# Tabulated band gaps for crystals of space group C2/m that contain silicon

Here we turn to 9 crystals of space group C2/m that contain silicon. Their band gaps, as listed in the table, come from calculations with rev-vdW-DF2 performed in CP2K. The crystal structures had been relaxed beforehand with PBE. Unlike the other columns, the mean atomic mass requires no calculation, since it is fixed by the formula.

| crystal | band gap (eV) | mean atomic mass (u) |
|---|---|---|
| NbWSi4 | 0.000 | 64.85 |
| Sc2Si2O7 | 4.279 | 23.46 |
| In2Si2O7 | 2.583 | 36.16 |
| TaWSi4 | 0.000 | 79.52 |
| SiGe3O8 | 1.853 | 31.16 |
| Y2Si2O7 | 4.713 | 31.45 |
| WMoSi2Ge2 | 0.000 | 80.20 |
| Lu2Si2O7 | 4.624 | 47.10 |
| HfTiSi4 | 0.000 | 56.45 |

A close match in mean atomic mass does not guarantee a similar band gap. For SiGe3O8 and Y2Si2O7, the mean atomic mass is 31.16 u and 31.45 u, whereas the band gap is 1.853 eV and 4.713 eV. Where the mean atomic mass is higher, the band gap is usually smaller. Counter to this trend, the mean atomic mass of Lu2Si2O7 (47.10 u) is higher than that of SiGe3O8 (31.16 u), and yet the band gap of Lu2Si2O7 (4.624 eV) is larger than that of SiGe3O8 (1.853 eV).